The densities of states at the Fermi level given here for 11 crystals of two elements are computed values. They come from PBE calculations carried out with Elk. The atomic positions and cell shapes were taken from a prior PBEsol relaxation. The mean atomic mass is not a calculated result. It follows directly from the chemical formula.

| crystal | structure | DOS at the Fermi level (states/eV per atom) | mean atomic mass (u) |
|---|---|---|---|
| GeSn | wurtzite | 0.021 | 95.7 |
| InBi | zinc blende | 0.078 | 161.9 |
| Ta2C | CdI2 type | 0.233 | 124.6 |
| GaSn | wurtzite | 0.406 | 94.2 |
| GaAs | NiAs type | 0.407 | 72.3 |
| AuSn | P6_3/mmc | 0.420 | 157.8 |
| NiCu | WC type | 0.769 | 61.1 |
| NiCu | R-3m | 0.778 | 61.1 |
| NiCu | Cmmm | 0.788 | 61.1 |
| NiCu | CsCl type | 1.479 | 61.1 |
| FeTe | rock salt | 2.310 | 91.7 |

Mean atomic mass and density of states at the Fermi level tend to move in opposite directions. Where the mean atomic mass is higher, the density of states at the Fermi level is usually lower. Compare FeTe with NiCu (WC type). The mean atomic mass is 91.7 u for FeTe and 61.1 u for NiCu (WC type). The density of states at the Fermi level, however, is 2.310 states/eV per atom for FeTe and 0.769 states/eV per atom for NiCu (WC type), so that of FeTe is higher. Of all crystals listed, FeTe has the highest density of states at the Fermi level (2.310 states/eV per atom). GeSn has the lowest density of states at the Fermi level (0.021 states/eV per atom).